Young's modulus and longitudinal speed of sound for crystals that contain copper

We calculated the Young's modulus and longitudinal speed of sound of 14 crystals that contain copper with PBE, using VASP. The values are collected below.

| crystal | Young's modulus (GPa) | longitudinal speed of sound (km/s) |
|---|---|---|
| CuRh (Pmma) | 158.4 | 4.977 |
| Ti2GaCuO6 (R3) | 156.0 | 6.904 |
| MgCu2N2 (P-3m1) | 132.8 | 5.781 |
| Cu3Pd (Cu3Au type) | 130.2 | 4.702 |
| Cu5W (P6_322) | 127.0 | 4.591 |
| CaCu5 (P6/mmm) | 105.6 | 4.735 |
| InCuO2 (P6_3/mmc) | 98.0 | 5.237 |
| InCu3 (Cu3Au type) | 95.3 | 4.222 |
| Al2CuAg (P2/m) | 79.8 | 4.743 |
| Cu4SeS (Amm2) | 48.6 | 3.493 |
| CuCl (zinc blende) | 29.6 | 3.916 |
| Cu3AgO2 (R-3m) | 27.2 | 3.678 |
| CuAgHgI4 (P222) | 17.8 | 2.084 |
| LiCuHgI4 (P222) | 16.7 | 2.089 |

There is a general tendency for the longitudinal speed of sound to be higher in crystals where the Young's modulus is higher. Cu3Pd goes against this tendency. Its Young's modulus is higher than that of InCuO2 (130.2 GPa against 98.0 GPa), yet its longitudinal speed of sound is lower (4.702 km/s against 5.237 km/s).